## Survey of crystals that contain nitrogen: electronic permittivity, Poisson's ratio, static permittivity and volume per atom

Calculations with PBE in the unnamed code give the electronic permittivity, Poisson's ratio, static permittivity and volume per atom of the 11 crystals that contain nitrogen listed below.

| crystal | electronic relative permittivity | Poisson's ratio | static relative permittivity | volume per atom (Å³) |
|---|---|---|---|---|
| HfSi4GeN8 (Pm) | 5.0 | 0.357 | 9.58 | 11.989 |
| Ti3Si3N8 (P-6) | 6.5 | 0.354 | 12.37 | 12.325 |
| Ge3N4 (P6_3/m) | 5.3 | 0.303 | 10.29 | 12.731 |
| YAlInN3 (P-3m1) | 8.5 | 0.298 | 59.69 | 12.091 |
| ScAl3Ga2N6 (P3m1) | 5.5 | 0.284 | 10.45 | 11.652 |
| SiGe5N8 (I-4) | 5.7 | 0.267 | 11.69 | 11.301 |
| ScInN2 (Fd-3m) | 9.3 | 0.265 | 50.77 | 12.258 |
| YAl2N3 (P-3m1) | 7.6 | 0.259 | 38.89 | 10.530 |
| GaAlN2 (P3m1) | 5.2 | 0.248 | 9.78 | 11.200 |
| GaAlN2 (R-3m) | 6.5 | 0.213 | 34.67 | 9.077 |
| B3PN2 (Cmc2_1) | 6.7 | 0.139 | 8.43 | 7.747 |

- The Poisson's ratio ranges from 0.139 for B3PN2 to 0.357 for HfSi4GeN8.
- There is a tendency for the volume per atom to be larger in crystals whose Poisson's ratio is higher.
- Compare HfSi4GeN8 with Ge3N4: a higher Poisson's ratio for HfSi4GeN8 (0.357 against 0.303) comes with a smaller volume per atom (11.989 Å³ against 12.731 Å³).
- The 3 crystals that contain silicon have a mean Poisson's ratio of 0.326, the others one of 0.251.

Densities from PBE are usually slightly too low, because its volumes come out slightly larger than measured.